Calculated change in volume per atom, distance to the site's neighbours and maximum gap near the Fermi level for point defects in crystals that contain hafnium

The table below lists 17 point defects in crystals that contain hafnium with their change in volume per atom, distance to the site's neighbours and maximum gap near the Fermi level. All values were calculated with r2SCAN+rVV10 in the unnamed plane-wave code.

| crystal | crystal structure | defect | change in volume (%) | mean distance to neighbours (Å) | max. gap near the Fermi level (eV) |
|---|---|---|---|---|---|
| HfS2 | CdI2 type | Co-doped, cell of 27 atoms | -4.0 | 2.356 | 1.2 |
| Zr2HfTiO8 | C222 | 25% V | -2.8 | 1.967 | 1.8 |
| ZrHf3O8 | P-4m2 | 16.7% Si | -2.7 | 1.668 | 4.9 |
| Ba3HfTi2O9 | Pmm2 | Sr-doped, cell of 30 atoms | -1.3 | 2.852 | 2.6 |
| Hf2SnSe3S3 | P3m1 | In-doped, cell of 36 atoms | -1.0 | 2.620 | 0.7 |
| HfSiO4 | I4_1/amd | Ru-doped, cell of 48 atoms | -0.5 | 2.208 | 1.9 |
| HfCu2Se3 | C2/m | Cl-doped, cell of 24 atoms | 0.1 | 2.854 | 0.8 |
| SrHfO3 | I4/mcm | Zr-doped, cell of 40 atoms | 0.2 | 2.084 | 4.6 |
| HfSiC2 | P3m1 | Ga-doped, cell of 72 atoms | 0.4 | 2.110 | 1.4 |
| HfPtSn2S8 | P3m1 | Se-doped, cell of 36 atoms | 0.7 | 2.667 | 1.0 |
| CaHf2PbO6 | Imm2 | Sr-doped, cell of 40 atoms | 0.8 | 2.550 | 3.8 |
| HfO2 | P4_2/nmc | Te-doped, cell of 48 atoms | 0.8 | 2.151 | 3.8 |
| HfSe2 | CdI2 type | 11.1% Te | 1.4 | 2.758 | 1.0 |
| HfSnSe2S2 | P3m1 | Te-doped, cell of 24 atoms | 2.0 | 2.851 | 0.6 |
| Hf2PtS6 | P-3m1 | I-doped, cell of 36 atoms | 2.1 | 2.927 | 0.8 |
| HfS3 | P2_1/m | Te-doped, cell of 32 atoms | 2.5 | 2.839 | 1.2 |
| Na2HfZnO4 | C2/m | 16.7% La | 2.8 | 2.349 | 3.6 |

ZrHf3O8 with 16.7% Si has the largest maximum gap near the Fermi level of all entries (4.9 eV), while Te-doped HfSnSe2S2 has the smallest (0.6 eV). In most cases, the crystal with the larger distance to the site's neighbours has the smaller maximum gap near the Fermi level.

An exception: Sr-doped Ba3HfTi2O9 has a distance to the site's neighbours of 2.852 Å and In-doped Hf2SnSe3S3 one of 2.620 Å, so the distance to the site's neighbours of Sr-doped Ba3HfTi2O9 is larger. Even so, the maximum gap near the Fermi level of Sr-doped Ba3HfTi2O9 (2.6 eV) is larger than that of In-doped Hf2SnSe3S3 (0.7 eV). Among the entries, 8 crystals contain oxygen. Their maximum gap near the Fermi level averages 3.4 eV, and that of the other crystals 1.0 eV. The distance to the site's neighbours is almost equal for Sr-doped Ba3HfTi2O9 (2.852 Å) and Cl-doped HfCu2Se3 (2.854 Å). Their maximum gap near the Fermi level differs clearly, with 2.6 eV against 0.8 eV.